For 14 crystals that contain vanadium, we calculated the volume per atom and maximum atomic spin moment with PBE, using SIESTA. The results are collected in the table below.

```
crystal            volume per atom (Å³)  max. spin moment of an atom (μB)
VMoN2 (P4/mmm)                      9.7                               1.1
Ti3VO6 (R3)                        10.5                               1.8
Ti3VO8 (C2/m)                      10.5                               0.9
V2ZnO4 (I4_1/amd)                  10.7                               1.6
NbVO4 (Pbcn)                       10.9                               1.6
VPO4 (Cmcm)                        11.0                               1.9
VWO5 (Pmma)                        11.3                               0.8
NaVNiO4 (Cmcm)                     11.8                               1.6
HfVNi6 (P-6m2)                     12.0                               0.6
V2Mn2O7 (C2/m)                     12.7                               4.3
HfTiNbVO8 (Cm)                     12.8                               1.7
V2MnCdO7 (C2)                      13.7                               4.3
BaVSO2 (Pmm2)                      17.8                               0.9
HfVO4 (P2_1/m)                     17.9                               1.0
```

We find no clear relation between the maximum atomic spin moment and the volume per atom in this table. The mean volume per atom is 14.2 Å³ among the 3 entries that contain hafnium and 11.9 Å³ among those that do not. The volume per atom ranges from 9.7 Å³ for VMoN2 to 17.9 Å³ for HfVO4.